## Surface energy and mean nearest-neighbour distance for a set of films with (100) faces

For 9 films with (100) faces, the surface energy and mean nearest-neighbour distance were calculated with PET-OMat-S in UPET 0.3.1, and the results are collected in the table.

```
crystal,crystal structure,film,surface energy (J/m²),mean nearest-neighbour distance (Å)
KLi2PS4(100),I-42m,16.3 Å,0.24,2.30
Sr4BiSb(100),I4mm,5.0 Å,0.29,3.33
VO2(100),rutile,4.6 Å,1.00,1.84
TiAu3(100),I4/mmm,4.3 Å,1.01,2.73
Al4CuPt(100),I422,6.1 Å,1.24,2.51
Ga3Fe(100),P4_2/mnm,12.4 Å,1.53,2.40
TaWSi4(100),Cmmm,6.9 Å,1.98,2.61
WP(100),Pnma,11.5 Å,2.14,2.46
TaMo(100),Cmmm,4.9 Å,2.93,2.65
```

The highest surface energy in the table belongs to TaMo(100) (2.93 J/m²), the lowest to KLi2PS4(100) (0.24 J/m²). No consistent pattern links the surface energy to the mean nearest-neighbour distance in these data.